**Computed change in volume per atom, maximum gap near the Fermi level, maximum atomic spin moment and substitution energy across point defects in crystals that contain oxygen**

The table lists change in volume per atom, maximum gap near the Fermi level, maximum atomic spin moment and substitution energy for 8 point defects in crystals that contain oxygen. All values were calculated with PBE in the unnamed plane-wave code.

```
crystal    crystal structure                      defect  change in volume (%)  max. gap near the Fermi level (eV)  max. spin moment of an atom (μB)  substitution energy (eV)
SiO2                      P1  Ga-doped, cell of 24 atoms                  2.35                                5.13                             0.198                      5.56
ZrHfSi2O8                I-4   F-doped, cell of 24 atoms                  1.74                                4.07                             0.291                      2.09
LaGd3O6                   Pm   N-doped, cell of 30 atoms                  0.51                                2.13                             6.790                      5.26
MgBe3O4                I-42m  Ga-doped, cell of 64 atoms                  0.83                                4.51                             0.129                      4.45
MgHfSi2O7                 C2  Au-doped, cell of 44 atoms                  2.13                                2.52                             0.487                      7.10
LuScSi2O7                 C2  Ca-doped, cell of 44 atoms                  2.24                                4.54                             0.107                      3.51
MnAlO3                   P-1   N-doped, cell of 30 atoms                 -1.04                                0.66                             3.092                      3.71
MgZn2O3               Cmc2_1  Ni-doped, cell of 24 atoms                 -0.34                                0.41                             1.498                      2.26
```

Maximum gap near the Fermi level spans from 0.41 eV for Ni-doped MgZn2O3 to 5.13 eV for Ga-doped SiO2. So Ga-doped SiO2 has the largest maximum gap near the Fermi level and Ni-doped MgZn2O3 the smallest maximum gap near the Fermi level. Crystals with a larger maximum gap near the Fermi level mostly have a larger change in volume per atom as well. The trend is not strict.

Ga-doped MgBe3O4 goes against this. Its maximum gap near the Fermi level is larger than that of Au-doped MgHfSi2O7, 4.51 eV against 2.52 eV. Yet its change in volume per atom is smaller: 0.83 % against 2.13 %. The 4 crystals that contain silicon have a mean maximum gap near the Fermi level of 4.07 eV. The others average 1.93 eV. Ga-doped MgBe3O4 and Ca-doped LuScSi2O7 have nearly the same maximum gap near the Fermi level, 4.51 eV and 4.54 eV. Their change in volume per atom differs clearly: 0.83 % against 2.24 %. The defects are neutral. Their energies are for atoms exchanged with the pure elements.